Calculated effective electron mass, electronic permittivity and static permittivity of crystals that contain iodine

Listed are 9 crystals that contain iodine and their effective electron mass, electronic permittivity and static permittivity. The calculations used PBE and were carried out in VASP.

| crystal | electron mass (mₑ) | electronic relative permittivity | static relative permittivity |
|---|---|---|---|
| LiAgI2O6 (P3) | 1.19 | 3.872 | 8.2 |
| TlI (zinc blende) | 0.70 | 3.435 | 6.5 |
| Ba2I2O (Cmmm) | 0.61 | 4.190 | 14.8 |
| Ca3PI3 (Pm-3m) | 0.38 | 5.806 | 26.3 |
| CsKI2 (P-3m1) | 0.35 | 2.768 | 6.1 |
| Na3I2Cl (P-3m1) | 0.33 | 3.111 | 8.3 |
| LiI (NiAs type) | 0.30 | 4.168 | 15.0 |
| CsI (CsCl type) | 0.30 | 3.195 | 9.3 |
| CaMgAsI (Pmm2) | 0.21 | 5.350 | 9.7 |

There is a broad trend in the table. A higher electronic permittivity tends to go with a higher static permittivity, though not in every case. LiAgI2O6 and CsI go against this. Although LiAgI2O6 has the higher electronic permittivity of the two (3.872 and 3.195), its static permittivity of 8.2 is lower than the 9.3 of CsI. Ca3PI3 has the highest static permittivity in the table, 26.3. The lowest static permittivity belongs to CsKI2, at 6.1.